Listed below are the Debye temperature, elastic constant C44 and maximum zone-centre phonon frequency without LO shift of 7 crystals of space group P-3m1, as calculated with PET-OMat-S using UPET 0.3.1. The column for the mean atomic mass contains no calculated results, since this quantity is determined by the formula.

| crystal | elastic Debye temperature (K) | C44 (GPa) | max. phonon at Γ, no LO shift (cm⁻¹) | mean atomic mass (u) |
|---|---|---|---|---|
| Ta2MoC3 | 549.5 | 214 | 619.4 | 82.3 |
| PdRu4 | 448.6 | 93 | 260.0 | 102.1 |
| Co2PdSi6 | 413.5 | 55 | 367.7 | 43.6 |
| AlSb2P3 | 357.0 | 56 | 270.2 | 60.6 |
| Ni2RuSi6 | 347.4 | 33 | 365.3 | 43.0 |
| Ba2MgS3 | 244.5 | 31 | 280.1 | 65.9 |
| CuAu3Sn4 | 176.5 | 25 | 205.3 | 141.2 |

With 214 GPa, Ta2MoC3 has the highest elastic constant C44 of all crystals in the table, whereas the elastic constant C44 of CuAu3Sn4 is lowest, at 25 GPa. The elastic constants C44 and Debye temperatures in the table are broadly correlated: crystals with a higher elastic constant C44 mostly show a higher Debye temperature. One deviation from the trend is found when AlSb2P3 is compared with Co2PdSi6: with a higher elastic constant C44 (56 GPa against 55 GPa), AlSb2P3 nevertheless has a Debye temperature that is lower (357.0 K against 413.5 K).